## Computed volume per atom, minimum optical phonon frequency and maximum zone-centre phonon frequency without LO shift of crystals that contain titanium

For 10 crystals that contain titanium, the volume per atom, minimum optical phonon frequency and maximum zone-centre phonon frequency without LO shift were computed at the PET-OMat-S level with UPET. The values are given in the table. Values of the mean atomic mass were taken from the formula of each crystal rather than from the calculations.

| crystal | structure | volume per atom (Å³) | min. optical phonon at Γ (cm⁻¹) | mean atomic mass (u) | max. phonon at Γ, no LO shift (cm⁻¹) |
|---|---|---|---|---|---|
| TiTaW2 | Cmm2 | 16.8 | 68 | 149.1 | 203 |
| TiBi | NiAs type | 24.3 | 98 | 128.4 | 207 |
| Ti2TaNi3Ge3 | Amm2 | 14.1 | 80 | 74.5 | 299 |
| HfTi2VSi4 | Pmmm | 15.0 | -39 | 54.7 | 394 |
| TiTa2NbO8 | Imm2 | 11.8 | 49 | 52.6 | 700 |
| ZrTiSi2 | Pmmn | 16.7 | 44 | 48.8 | 389 |
| TiMo2CN2 | P-3m1 | 10.0 | -35 | 46.6 | 607 |
| Ti3WO8 | Immm | 11.1 | -79 | 38.0 | 714 |
| MgTi | R-3m | 19.1 | 127 | 36.1 | 250 |
| TiO2 | P6_222 | 20.2 | -39 | 26.6 | 964 |

The data showed a general tendency for the minimum optical phonon frequency to be lower where the maximum zone-centre phonon frequency without LO shift was higher. The comparison of TiTa2NbO8 with HfTi2VSi4 ran counter to this: a maximum zone-centre phonon frequency without LO shift of 700 cm⁻¹ against 394 cm⁻¹ came with a minimum optical phonon frequency of 49 cm⁻¹ against -39 cm⁻¹, so the minimum optical phonon frequency of TiTa2NbO8 was higher. A close match in maximum zone-centre phonon frequency without LO shift between TiTa2NbO8 (700 cm⁻¹) and Ti3WO8 (714 cm⁻¹) was not reflected in the minimum optical phonon frequency, which was 49 cm⁻¹ and -79 cm⁻¹, respectively. The extremes of the minimum optical phonon frequency were 127 cm⁻¹ for MgTi and -79 cm⁻¹ for Ti3WO8. Averaged over the 3 crystals that contain oxygen, the minimum optical phonon frequency was -23 cm⁻¹. The remaining crystals averaged 49 cm⁻¹.

Phonon frequencies were tabulated with imaginary values shown as negative. A negative value was read as evidence that the structure was unstable in this form.